I used GPAW with HSE06@PBE to calculate the ionisation energy, electron affinity and band gap of 8 films that contain iodine, and the table lists the results. Before these calculations, I relaxed the crystal structures with r2SCAN.

```
crystal,crystal structure,film,ionisation energy (eV),electron affinity (eV),band gap (eV)
RbAuI3(100),C2/m,11.7 Å,5.6,4.351,1.2
Cs2IBr(110),P4/mmm,9.3 Å,5.8,1.283,4.5
TlI(110),CsCl type,11.9 Å,6.0,3.549,2.4
Cs2PtI6(111),Fm-3m,19.5 Å,6.0,4.571,1.4
Rb2ICl(110),P4/mmm,5.8 Å,6.1,1.416,4.6
Rb2PtI6(111),Fm-3m,12.9 Å,6.1,4.669,1.4
Cs2PdI6(100),I4/mmm,13.8 Å,6.6,5.126,1.5
CsBaI3(100),Pnma,9.1 Å,6.6,2.014,4.6
```

Crystals with a larger electron affinity mostly have a smaller band gap. Cs2PdI6(100) does not fit this tendency: its electron affinity is larger than that of RbAuI3(100) (5.126 eV against 4.351 eV), yet its band gap is larger (1.5 eV against 1.2 eV).